Gathered in the table are 15 point defects in crystals that contain magnesium, together with their distance to the site's neighbours and substitution energy as calculated with MACE 0.3.16 using MACE-MPA-0.

```
crystal     crystal structure                                                                 defect  mean distance to neighbours (Å)  substitution energy (eV)
MgAl                     R-3m                                             Sn-doped, cell of 32 atoms                           3.1038                     -0.20
Mg4TeSe3                P-43m                                             Sb-doped, cell of 32 atoms                           2.7271                      2.46
K2MgZnF6                Fm-3m                                             Cs-doped, cell of 30 atoms                           2.9686                      0.60
MgZn5O6                    Cm                                             Sn-doped, cell of 36 atoms                           2.2443                      1.69
CaMgC2N4                 C2/m                                             Na-doped, cell of 32 atoms                           2.5230                      2.46
Mg5Hg3               P6_3/mcm                                             Ga-doped, cell of 32 atoms                           3.0370                      0.22
Mg2TeS                     Cm  Cl-doped, +2.4% biaxial strain in the (11-20) plane, cell of 32 atoms                           2.8581                     -1.07
Mg2Zn3O5                  R3m                                             Al-doped, cell of 30 atoms                           1.8135                     -2.76
MgZn3Te4                 Pmm2                                             Cd-doped, cell of 32 atoms                           2.8452                      0.07
MgCu2Sn              P6_3/mmc                                             Bi-doped, cell of 24 atoms                           3.0683                      0.76
MgPb2Te2Se               P3m1                                             Ag-doped, cell of 24 atoms                           3.1260                      0.84
Mg3ZnS4                 P-6m2                                             Al-doped, cell of 32 atoms                           2.4376                     -0.05
Mg2ZnCdSe4              I-42m                                             As-doped, cell of 32 atoms                           2.5307                      1.69
Mg2Si            antifluorite                                             Cu-doped, cell of 48 atoms                           2.6675                      0.58
MgSe                 wurtzite                                             Na-doped, cell of 36 atoms                           2.7878                      0.77
```

Across the table, the substitution energy and the distance to the site's neighbours appear largely unrelated. For the 4 crystals that contain selenium, the mean substitution energy comes to 1.44 eV, and for the remaining crystals to 0.21 eV.

The energies of the defects, all of which are neutral, are given for the exchange of atoms with the pure elements.